Crystals that contain nitrogen, with computed minimum direct gaps

Calculations with LDA in Quantum ESPRESSO 7.5 were carried out for 9 crystals that contain nitrogen, and the resulting minimum direct gaps are tabulated below. All structures used here had been relaxed beforehand, with r2SCAN. No calculation is needed for the mean atomic mass, which is determined by the formula of each crystal.

| crystal | minimum direct gap (eV) | mean atomic mass (u) |
|---|---|---|
| Sc6AlInN8 (C2/m) | 0.51 | 33 |
| ScAlN2 (Cm) | 0.54 | 25 |
| AlIn2N3 (Cc) | 0.75 | 50 |
| AlGaIn2N4 (Pm) | 0.66 | 48 |
| Sc3AlGaN5 (Cm) | 1.34 | 30 |
| CaMgMo2N6 (Cm) | 0.33 | 34 |
| CsCSN (Pnma) | 4.20 | 48 |
| InAlN2 (Pna2_1) | 1.59 | 42 |
| GeSn5N8 (F-43m) | 0.40 | 56 |

For the crystals listed here, the minimum direct gap cannot be predicted from the mean atomic mass in any clear way. The minimum direct gap ranges from 0.33 eV for CaMgMo2N6 to 4.20 eV for CsCSN.

These calculations say nothing about whether each crystal can be made. Some of the crystals considered exist only on paper.